Sheets that contain selenium compared by electron affinity, layer spacing, energy above the bulk and minimum direct gap

Below are 9 sheets that contain selenium with their electron affinity, layer spacing, energy above the bulk and minimum direct gap, as calculated using CP2K with optB88-vdW.

```
crystal,form,electron affinity (eV),layer spacing (Å),energy above the bulk (J/m²),minimum direct gap (eV)
HfSeS,3 layers,5.4,6.07,0.423,0.81
Hf3Se5S,2 layers,5.2,6.21,0.382,1.43
PtSeS,4 layers,5.2,5.38,0.571,0.83
HfSe2,2 layers,5.2,6.25,0.403,1.49
PtSnSe4,3 layers,5.0,5.83,0.383,0.69
PtSe2,2 layers,4.8,5.38,0.443,0.95
Mo2SeS3,2 layers,4.2,6.26,0.425,1.54
WMoSe4,2 layers,4.0,6.67,0.416,1.35
WSe2,2 layers,3.8,6.69,0.414,1.48
```

Of all entries, Mo2SeS3 has the largest minimum direct gap at 1.54 eV, while PtSnSe4 has the smallest at 0.69 eV. As a general tendency, a larger minimum direct gap goes with a larger layer spacing in this table. Against the tendency, HfSe2 shows a larger minimum direct gap than WMoSe4 (1.49 eV vs. 1.35 eV), while its layer spacing is smaller (6.25 Å vs. 6.67 Å). The 3 crystals that contain platinum have a mean minimum direct gap of 0.82 eV. The others average 1.35 eV.